### Table of band gap, effective hole mass and effective electron mass for crystals that contain selenium

The band gap, effective hole mass and effective electron mass given here for 7 crystals that contain selenium are calculated values (HLE17, VASP). Prior to these calculations, the crystal structures were relaxed with HSE06. Unlike the other columns, the mean atomic mass was derived from the formula.

| crystal | structure | band gap (eV) | mean atomic mass (u) | hole mass (mₑ) | electron mass (mₑ) |
|---|---|---|---|---|---|
| GaCdSbSe | R3m | 0.434 | 95.7 | 0.084 | 0.039 |
| Pb2TeSe | P4/mmm | 0.908 | 155.2 | 0.163 | 0.194 |
| AlGaCu2Se4 | I-4 | 1.335 | 67.5 | 0.496 | 0.171 |
| PbSe | rock salt | 1.170 | 143.1 | 0.200 | 0.196 |
| AlGaAu2Se4 | I-4 | 0.528 | 100.8 | 0.235 | 0.082 |
| AlCdSbSe | R3m | 1.167 | 85.0 | 0.235 | 0.128 |
| Al2Cu2SeS3 | C2 | 2.570 | 44.5 | 1.017 | 0.264 |

Al2Cu2SeS3 has the largest effective hole mass of all entries, 1.017 mₑ, while GaCdSbSe has the smallest effective hole mass, 0.084 mₑ. A larger band gap is mostly accompanied by a larger effective hole mass in this table. Compared with AlGaAu2Se4, PbSe has a larger band gap (1.170 eV against 0.528 eV) and nevertheless a smaller effective hole mass (0.200 mₑ against 0.235 mₑ).